Computed Fermi velocities of crystals that contain gold

We calculate the Fermi velocities of 7 crystals that contain gold with PBE, using SIESTA, and collect the results below. We relax all structures with PBE+D3(BJ) before these calculations. The mean atomic mass does not come from the calculations. It follows directly from the formula.

```
crystal	structure	mean Fermi velocity (×10⁵ m/s)	mean atomic mass (u)
AlAuO2	P4/mmm	2.165	63.99
ScAuO2	P4mm	2.167	68.48
AlAuPCl	R3m	4.572	72.59
GaAuO2	P4mm	2.219	74.67
AlAuPBr	R3m	4.417	83.71
InAuO2	P4mm	5.135	85.95
AlAuPI	R3m	4.951	95.46
```

A higher mean atomic mass usually goes with a higher Fermi velocity in this set. Compare GaAuO2 and AlAuPCl. The mean atomic mass of GaAuO2 is higher, 74.67 u against 72.59 u, yet its Fermi velocity of 2.219 ×10⁵ m/s is lower than the 4.572 ×10⁵ m/s of AlAuPCl. Some of these crystals exist only on paper, and calculations of this kind do not show whether all of them can be made.